Films with (111) faces that contain silicon: minimum direct gap, electron affinity and ionisation energy

Here we look at 8 films with (111) faces that contain silicon. For each one, the table gives the minimum direct gap, electron affinity and ionisation energy, calculated with r2SCAN using VASP 6.6.1.

<table>
<tr><th>crystal</th><th>crystal structure</th><th>film</th><th>minimum direct gap (eV)</th><th>electron affinity (eV)</th><th>ionisation energy (eV)</th></tr>
<tr><td>Si3Br(111)</td><td>–</td><td>9 Å, H-capped, Br at the surface</td><td>1.833</td><td>4.418</td><td>5.519</td></tr>
<tr><td>Si3F(111)</td><td>–</td><td>9 Å, H-capped, F at the surface</td><td>1.611</td><td>5.663</td><td>6.768</td></tr>
<tr><td>Si3Cl(111)</td><td>–</td><td>9 Å, H-capped, Cl at the surface</td><td>1.854</td><td>4.700</td><td>5.854</td></tr>
<tr><td>Ca2Si(111)</td><td>antifluorite</td><td>8.3 Å</td><td>1.136</td><td>1.834</td><td>2.888</td></tr>
<tr><td>Mg2Si(111)</td><td>antifluorite</td><td>7.3 Å</td><td>1.665</td><td>2.479</td><td>3.478</td></tr>
<tr><td>Si(111)</td><td>diamond</td><td>6.3 Å, H-capped</td><td>2.337</td><td>3.412</td><td>5.067</td></tr>
<tr><td>Si3H(111)</td><td>–</td><td>9 Å, H-capped, H at the surface</td><td>2.159</td><td>3.617</td><td>4.959</td></tr>
<tr><td>Ba2Si(111)</td><td>antifluorite</td><td>18.5 Å</td><td>0.346</td><td>1.573</td><td>1.918</td></tr>
</table>

The largest electron affinity belongs to Si3F(111) (5.663 eV), and the smallest to Ba2Si(111) (1.573 eV). There is a tendency here: a higher ionisation energy usually goes along with a larger electron affinity. The trend is not followed by Si(111) and Si3H(111). The ionisation energy of Si(111) is higher (5.067 eV, against 4.959 eV for Si3H(111)), while the electron affinity of Si(111), at 3.412 eV, is smaller than the 3.617 eV of Si3H(111).